Calculated density and mean nearest-neighbour distance of crystals that contain carbon

For 8 crystals that contain carbon we tabulate the density and mean nearest-neighbour distance. These are computed results, obtained with PET-MAD-S 1.6 using UPET 0.3.1. The column of mean atomic masses needs no calculation, since it comes straight from the formula.

| crystal | structure | density (g/cm³) | mean nearest-neighbour distance (Å) | mean atomic mass (u) |
|---|---|---|---|---|
| HC2N3 | Cmc2_1 | 3.233 | 1.3089 | 11.2 |
| Li3AgB4C4 | P2/m | 3.644 | 1.8726 | 18.3 |
| Si5C | Amm2 | 2.537 | 2.0855 | 25.4 |
| ZrC | zinc blende | 5.214 | 2.2020 | 51.6 |
| ZrHfMo2C4 | C2/m | 9.249 | 2.1935 | 63.7 |
| SnC | P6_3mc | 6.749 | 2.1845 | 65.4 |
| Hf3TiAl2C2 | P3m1 | 8.710 | 2.3943 | 82.7 |
| ZrHf2CN | R3m | 10.693 | 2.2406 | 94.8 |

Of the crystals listed, Hf3TiAl2C2 has the largest mean nearest-neighbour distance (2.3943 Å) and HC2N3 the smallest (1.3089 Å). The mean nearest-neighbour distance and the mean atomic mass tend to rise together: a larger mean nearest-neighbour distance mostly goes with a higher mean atomic mass. The trend does not hold for ZrC and SnC. Although the mean nearest-neighbour distance of ZrC is larger (2.2020 Å against 2.1845 Å), its mean atomic mass of 51.6 u is lower than the 65.4 u of SnC. The mean nearest-neighbour distance hardly separates ZrC (2.2020 Å) from ZrHf2CN (2.2406 Å). The mean atomic mass, by contrast, does: 51.6 u against 94.8 u.